Density, formation energy and volume per atom across crystals of four elements

The table below covers 18 crystals of four elements. The density, formation energy and volume per atom in it were calculated with rev-vdW-DF2, using VASP. Keep in mind that the mean atomic mass comes from the formula, not from the calculations.

| crystal | density (g/cm³) | formation energy (eV/atom) | mean atomic mass (u) | volume per atom (Å³) |
|---|---|---|---|---|
| Na2La2BiCl5 (I4/mmm) | 3.424 | −1.7816 | 71.00 | 34.43 |
| HgSnSb2Te5 (P3m1) | 7.047 | −0.1404 | 133.42 | 31.44 |
| KNaGa2Te4 (I422) | 4.907 | −0.6308 | 88.99 | 30.12 |
| CuGeSb2Te5 (P3m1) | 6.665 | −0.0669 | 113.08 | 28.17 |
| GeBi2Sb2Se7 (P3m1) | 6.578 | −0.3147 | 107.24 | 27.07 |
| Nb2W2Te7Se (Pm) | 8.314 | −0.3104 | 127.14 | 25.39 |
| Si2Sb2TeS5 (P1) | 3.913 | −0.4297 | 58.76 | 24.93 |
| TaMoTe3Se (P-3m1) | 8.244 | −0.3455 | 123.11 | 24.80 |
| MgSnP2S6 (C2) | 2.901 | −0.6447 | 39.73 | 22.74 |
| CrNiAs2Se6 (C2) | 5.547 | −0.1824 | 73.44 | 21.98 |
| TaNbCr2Se8 (Pm) | 6.486 | −0.6348 | 84.13 | 21.54 |
| RuWP2Br2 (P-6m2) | 7.322 | 0.1719 | 84.44 | 19.15 |
| TiW3SeS7 (P3m1) | 6.758 | −0.9935 | 75.23 | 18.49 |
| TiPbSeO2 (Pmm2) | 6.754 | −1.8064 | 73.21 | 18.00 |
| Mg2CdSnO4 (Pmm2) | 4.282 | −1.7567 | 42.97 | 16.66 |
| GaBPN (Pmm2) | 3.166 | 0.4419 | 31.38 | 16.46 |
| MgGe2SnO4 (I4mm) | 4.720 | −1.6093 | 44.03 | 15.49 |
| ZrSi3Ge2C2 (R3m) | 4.714 | 0.1066 | 43.10 | 15.18 |

For density, the two ends are Nb2W2Te7Se at 8.314 g/cm³ and MgSnP2S6 at 2.901 g/cm³. Now compare density with mean atomic mass: crystals with a higher density mostly have a higher mean atomic mass too.

If you compare TiPbSeO2 with KNaGa2Te4, it goes against the trend. TiPbSeO2 has the higher density (6.754 g/cm³ against 4.907 g/cm³), and still its mean atomic mass (73.21 u) is lower than that of KNaGa2Te4 (88.99 u). Why is KNaGa2Te4 less dense than TiPbSeO2 when its atoms are heavier? Because each atom occupies 30.12 Å³, against 18.00 Å³ for TiPbSeO2. Density is mass over volume, so the extra space more than makes up for the extra mass. Take the 3 crystals that contain tungsten. Their mean density is 7.465 g/cm³. For the remaining crystals it's 5.290 g/cm³.